# Summary of volume per atom and density across elemental crystals

For 18 elemental crystals, the table lists volume per atom and density. These are calculated values, obtained with PBEsol+D3(BJ) in the unnamed code.

| crystal | volume per atom (Å³) | density (g/cm³) |
|---|---|---|
| Cu (Cmcm) | 11.3 | 9.31 |
| Ge (diamond) | 22.2 | 5.42 |
| Cu (fcc) | 10.8 | 9.76 |
| Zr (hcp) | 21.5 | 7.05 |
| W (bcc) | 15.3 | 19.93 |
| Ti (bcc) | 15.6 | 5.08 |
| Pt (hcp) | 14.7 | 21.99 |
| C (P-1) | 8.9 | 2.24 |
| Al (P6_3/mmc) | 15.6 | 2.87 |
| Ni (bcc) | 10.2 | 9.60 |
| Ir (hcp) | 13.8 | 23.10 |
| V (bcc) | 12.4 | 6.84 |
| Se (diamond) | 29.5 | 4.44 |
| Ir (Cmmm) | 15.2 | 20.93 |
| Eu (bcc) | 44.0 | 5.74 |
| C (P6/mmm) | 9.2 | 2.16 |
| Ge (I4_1/amd) | 17.7 | 6.82 |
| As (P2_1) | 20.0 | 6.21 |

- Comparing volume per atom with density across these crystals, I find no recognisable pattern.
- Density here is mean atomic mass over volume per atom, with mass in u and volume in Å³. Multiplying that ratio by 1.6605 puts it in g/cm³.
- Ir (hcp) has the highest density in the table, at 23.10 g/cm³, and C (P6/mmm) the lowest, at 2.16 g/cm³.